## Table of minimum direct gap and ionisation energy for single layers

Using GPAW with WC, the minimum direct gap and ionisation energy were calculated for 10 single layers. The table shows the results. The crystal structures were relaxed beforehand with rev-vdW-DF2, a different method from the one used for these values.

```
crystal	minimum direct gap (eV)	ionisation energy (eV)
CdMoTeO6	3.081	7.95
Ge2SeS	1.331	4.69
GaSe	2.018	5.64
SnSe	0.943	4.41
As3H5O10	3.373	7.74
MoTe2	1.094	4.94
SnBiSbTe4	0.864	5.06
WSe2	1.639	5.07
GeSe	1.081	4.62
WTe2	1.111	4.76
```

At the top of the range of ionisation energy is CdMoTeO6 with 7.95 eV. At the bottom is SnSe with 4.41 eV. A higher ionisation energy mostly goes with a larger minimum direct gap in this table. SnBiSbTe4 goes against this tendency. Its ionisation energy is higher than that of Ge2SeS (5.06 eV against 4.69 eV), yet its minimum direct gap, 0.864 eV, is smaller than the 1.331 eV of Ge2SeS. The 5 crystals that contain selenium have a mean ionisation energy of 4.89 eV. For the others, the mean is 6.09 eV.